The table below lists the elastic constant C12, volume per atom and shear modulus of 10 crystals of four elements. All values were calculated with PET-OMAD-S in UPET.

```
crystal     structure  C12 (GPa)  volume per atom (Å³)  shear modulus (GPa)
Zr3HfAlN3       P-6m2        103                13.807                  111
HfInIrRu        F-43m        147                16.369                  103
YSc2In3N6        P3m1        112                12.364                  100
Al3In3P2N4       P3m1         88                16.041                   43
ZrHfRu2Sb2        R3m        117                20.364                   26
SrCuAuGe2       I-4m2         30                19.507                   19
SrZnSbF        P4/nmm         28                21.129                   19
ZnHgTeSe          R3m         33                28.329                   16
Cd4TeSe2S        P3m1         42                28.702                   15
MgZnCdTe3      P6_3mc         32                31.828                   15
```

The elastic constant C12 ranges from 28 GPa for SrZnSbF to 147 GPa for HfInIrRu. The shear modulus and the elastic constant C12 tend to go together in this table: a higher shear modulus usually comes with a higher elastic constant C12.

The trend does not hold for SrCuAuGe2 and Cd4TeSe2S. The shear modulus is 19 GPa for SrCuAuGe2 and 15 GPa for Cd4TeSe2S, while the elastic constant C12 is 30 GPa and 42 GPa respectively, so the elastic constant C12 of SrCuAuGe2 is lower. The mean elastic constant C12 is 122 GPa for the 3 crystals that contain hafnium and 52 GPa for all others.

A word of caution: calculations like these cannot show whether all of these crystals can be made, and a few of them exist only on paper.